**Table of work function and density of states near the Fermi level for sheets that contain niobium**

This table covers 7 sheets that contain niobium. For each one it gives the work function and density of states near the Fermi level. We calculated these with r2SCAN+rVV10, using VASP. Before these calculations, the structures had been relaxed with a different method, r2SCAN.

| crystal | work function (eV) | DOS within 0.2 eV of the Fermi level (states/eV per atom) |
|---|---|---|
| Nb2SeS3 | 6.1 | 0.70 |
| Nb2PdS6 | 5.8 | 0.14 |
| NbWSe4 | 5.5 | 0.47 |
| Nb2PdSe6 | 5.4 | 0.16 |
| NbTeSe | 5.3 | 0.93 |
| NbWTe4 | 5.0 | 0.34 |
| Nb2PdTe6 | 4.9 | 0.27 |

The work function does not tell us much about the density of states near the Fermi level in this table. There is no clear pattern. The work function is largest for Nb2SeS3, at 6.1 eV. It is smallest for Nb2PdTe6, at 4.9 eV.